Crystals that contain cadmium: formation energy and elastic constant C11

For 12 crystals that contain cadmium, the formation energy and elastic constant C11 were calculated with PET-MAD-S 1.6 using UPET 0.3.1, and the results are given below.

```
crystal     structure  formation energy (eV/atom)  C11 (GPa)
CdAu4            R-3m                       -0.04     121.46
Li2MgCd      P6_3/mmc                       -0.10      51.59
Ca4Li2ZnCd       R-3m                       -0.18      49.88
Lu2ScCd9        P-3m1                       -0.22     102.72
Cd3Pt2Sn          R3m                       -0.37     117.15
HgCdTe2          P3m1                       -0.39      58.86
Zn5Cd2Te7         R3m                       -0.57      71.53
Cd2SeS           R-3m                       -0.70     115.38
Cd4TeSe2S        P3m1                       -0.71      68.42
Zn2CdHgS4        P3m1                       -0.74      89.22
CdSe         wurtzite                       -0.76      71.88
Cd6SeS5          P3m1                       -0.81      79.92
```

Here the formation energy shows no consistent relation to the elastic constant C11.